Results for films with (101) faces: surface energy and mean nearest-neighbour distance

Calculations with PET-OMAD-S, performed in UPET, provide the surface energy and mean nearest-neighbour distance of the 9 films with (101) faces tabulated below.

```
crystal	crystal structure	film	surface energy (J/m²)	mean nearest-neighbour distance (Å)
TiSb2(101)	I4/mcm	10.8 Å	0.991	2.7880
TlSe(101)	I4/mcm	7.8 Å	0.393	2.7563
Ti5AlSb2(101)	I4/mcm	4.6 Å	1.534	2.6800
Mg2Pt(101)	I4/mcm	6.3 Å	1.136	2.6180
BaZn2As2(101)	I4/mmm	3.9 Å	0.584	2.5942
WSi2(101)	I4/mmm	8.9 Å	2.370	2.5471
TiV4Si3(101)	I4/mcm	6.3 Å	2.313	2.4525
Ta2Be(101)	I4/mcm	7.5 Å	3.001	2.4220
GeO2(101)	rutile	7.3 Å	1.633	1.7928
```

The data suggest an inverse link between mean nearest-neighbour distance and surface energy, in the sense that a lower surface energy is mostly found together with a larger mean nearest-neighbour distance. A counterexample is provided by Ti5AlSb2(101) and BaZn2As2(101). The former has the larger mean nearest-neighbour distance, 2.6800 Å as opposed to 2.5942 Å, but the higher surface energy, 1.534 J/m² as opposed to 0.584 J/m². Another case of this kind concerns WSi2(101) and GeO2(101). The mean nearest-neighbour distance of WSi2(101), at 2.5471 Å, is larger than the 1.7928 Å found for GeO2(101). Nevertheless, its surface energy is higher, with 2.370 J/m² compared with 1.633 J/m². The largest mean nearest-neighbour distance in the table belongs to TiSb2(101) (2.7880 Å), whereas the smallest mean nearest-neighbour distance is found for GeO2(101) (1.7928 Å).